The table below gives the ionisation energy and band gap of 7 sheets that contain antimony, all calculated with HSE06 in VASP. These values rest on structures relaxed with r2SCAN+D3(BJ).

| crystal | form | ionisation energy (eV) | band gap (eV) |
|---|---|---|---|
| Sb2Te3 | 2 layers | 5.0 | 0.72 |
| Bi4Sb2Te9 | 2 layers | 5.2 | 0.88 |
| BiSbTe2Se | 2 layers | 5.3 | 0.83 |
| Sb6Te7Se2 | single layer | 5.4 | 1.05 |
| Sb2TeSe2 | parallel, Se over Te | 5.5 | 0.90 |
| Sb2Se3 | single layer | 5.8 | 1.01 |
| SbI3 | 2 layers | 6.5 | 2.71 |

Of the crystals in the table, SbI3 has the largest band gap, 2.71 eV, and Sb2Te3 the smallest band gap, 0.72 eV. In most cases, the crystal with the larger band gap also has the higher ionisation energy. Bi4Sb2Te9 and BiSbTe2Se go against this. The band gap of Bi4Sb2Te9 is larger (0.88 eV against 0.83 eV), but its ionisation energy is lower (5.2 eV against 5.3 eV).